The maximum zone-centre phonon frequency without LO shift, minimum optical phonon frequency and mean nearest-neighbour distance shown here for 16 crystals of space group P6_3/mmc were obtained by calculation, with vdW-DF-cx as the method and SIESTA as the program. The column for mean atomic mass is determined by the formula alone, not by the calculations.

| crystal | max. phonon at Γ, no LO shift (cm⁻¹) | min. optical phonon at Γ (cm⁻¹) | mean atomic mass (u) | mean nearest-neighbour distance (Å) |
|---|---|---|---|---|
| Co | 240.95 | 114 | 58.93 | 2.4523 |
| Ru | 232.39 | 110 | 101.07 | 2.6612 |
| Rh | 247.11 | 92 | 102.91 | 2.6859 |
| Na3Sb | 205.96 | 49 | 47.68 | 3.1405 |
| NaNbSe2 | 312.55 | 39 | 68.46 | 2.7093 |
| InCuO2 | 694.05 | 36 | 52.59 | 1.9327 |
| MoS2 | 466.79 | 35 | 53.36 | 2.4113 |
| MoTe2 | 291.80 | 30 | 117.05 | 2.7447 |
| InSe | 228.40 | 25 | 96.90 | 2.6779 |
| InTe | 209.19 | 21 | 121.21 | 2.8335 |
| Na2MgHg | 239.72 | 16 | 67.72 | 2.9663 |
| TiSn | 270.76 | 15 | 83.29 | 2.7242 |
| HfW3C2 | 686.74 | 10 | 125.67 | 2.2826 |
| TaSn | 231.68 | −48 | 149.83 | 2.7405 |
| CaAuAs | 227.30 | −50 | 103.99 | 2.7870 |
| MgCuSb | 255.10 | −104 | 69.87 | 2.7273 |

The maximum zone-centre phonon frequency without LO shift and the mean nearest-neighbour distance tend to run against each other. Where the maximum zone-centre phonon frequency without LO shift is higher, the mean nearest-neighbour distance is mostly smaller. The tendency does not always hold. For MoTe2 the maximum zone-centre phonon frequency without LO shift is 291.80 cm⁻¹, for Ru it is 232.39 cm⁻¹. The mean nearest-neighbour distance of MoTe2 is 2.7447 Å, which is larger than the 2.6612 Å of Ru.

Of all the crystals listed, Na3Sb has the largest mean nearest-neighbour distance (3.1405 Å) and InCuO2 the smallest (1.9327 Å). Compare Co with Na2MgHg. The maximum zone-centre phonon frequency without LO shift is almost equal (240.95 cm⁻¹ against 239.72 cm⁻¹), while the mean nearest-neighbour distance is 2.4523 Å for the one and 2.9663 Å for the other. Where a frequency in the table carries a minus sign, it stands for an imaginary mode. Such a mode indicates that the structure, as given, is not stable.